**Band gap and volume per atom: results for crystals that contain sulfur**

This table holds band gap and volume per atom for 6 crystals that contain sulfur. The calculations used PW91 as implemented in Quantum ESPRESSO.

```
crystal	structure	band gap (eV)	volume per atom (Å³)
PtS2	Pa-3	0.0	17.14
ScTaS2	P-6m2	0.0	20.07
CdS	zinc blende	1.0	26.05
SnPbTeS	P4/mmm	0.0	30.62
Cd2TeS	P3m1	0.0	30.75
Hg2TeS	P3m1	0.0	31.84
```

In volume per atom, PtS2 sits at the bottom with 17.14 Å³. Hg2TeS sits at the top with 31.84 Å³. We see no clear link between the band gap and the volume per atom here. The 3 crystals that contain tellurium have a mean volume per atom of 31.07 Å³. For the others, the mean is 21.09 Å³.